Computed net spin moment per atom and density of states near the Fermi level for a set of crystals that contain oxygen

The net spin moment per atom and density of states near the Fermi level in this table belong to 17 crystals that contain oxygen and result from calculations with rev-vdW-DF2 in VASP. Not every crystal here is known to exist. Calculations of this kind do not show which ones can be made.

```
crystal,net moment per atom (μB),DOS within 0.2 eV of the Fermi level (states/eV per atom)
Fe2SeSO (P-6m2),0.881,1.36
MgCu3O4 (Amm2),0.113,0.95
FeCuTeO (P4/nmm),0.872,0.90
CoO2 (CdI2 type),0.219,0.89
CdCoO2 (P4/mmm),0.420,0.83
VClO (Pmmn),0.667,0.79
CrCdO2 (P4/mmm),0.794,0.61
CrNiO4 (Amm2),0.261,0.54
LaFeO3 (cubic perovskite),0.528,0.54
VO2 (P4_2/mnm),0.334,0.52
NiHgO4 (Amm2),0.041,0.51
TiAl3O6 (R3),0.100,0.47
V2Ge2O5 (P-3m1),0.264,0.45
Mn2SeSO (P-6m2),1.225,0.44
BaFeCO2 (P4/mmm),0.325,0.37
MnGeO2 (P4mm),0.919,0.32
CuSn3O4 (I4mm),0.049,0.29
```

The net spin moment per atom ranges from 0.041 μB for NiHgO4 up to 1.225 μB for Mn2SeSO. This set of crystals shows no clear link between density of states near the Fermi level and net spin moment per atom. FeCuTeO (0.90 states/eV per atom) and CoO2 (0.89 states/eV per atom) hardly differ in density of states near the Fermi level. Their net spin moment per atom values, 0.872 μB and 0.219 μB, differ clearly.